For 10 crystals that contain nitrogen, we calculated the density and volume per atom with PBEsol in the unnamed plane-wave code, and the results are collected below. No calculation is needed for the mean atomic mass, which is fixed by the chemical formula.

| crystal | structure | mean atomic mass (u) | density (g/cm³) | volume per atom (Å³) |
|---|---|---|---|---|
| GeSn2N4 | Pm | 52.3 | 5.8 | 14.85 |
| Ti2AlN | R-3m | 34.2 | 4.4 | 12.98 |
| Hf2CN | P4/mmm | 95.7 | 13.5 | 11.82 |
| ScZrN2 | Pmmn | 41.0 | 6.0 | 11.45 |
| Nb2CN | Pm | 53.0 | 8.1 | 10.80 |
| TaNb5N6 | P-6m2 | 60.8 | 9.7 | 10.44 |
| Co4N | Pm-3m | 49.9 | 8.4 | 9.89 |
| TiMoN2 | P-3m1 | 43.0 | 7.4 | 9.60 |
| NbV4N5 | R-3m | 36.7 | 6.9 | 8.87 |
| Li2MnN2 | P-3m1 | 19.4 | 3.9 | 8.20 |

Broadly speaking, crystals whose mean atomic mass is higher mostly have a higher density too. One exception is GeSn2N4 against TiMoN2: GeSn2N4 has the higher mean atomic mass (52.3 u against 43.0 u), yet its density is lower, at 5.8 g/cm³ compared with 7.4 g/cm³. GeSn2N4 has heavier atoms than TiMoN2 but is less dense. The reason is the volume per atom, which is 14.85 Å³ for GeSn2N4 and 9.60 Å³ for TiMoN2. The density ranges from 3.9 g/cm³ for Li2MnN2 up to 13.5 g/cm³ for Hf2CN.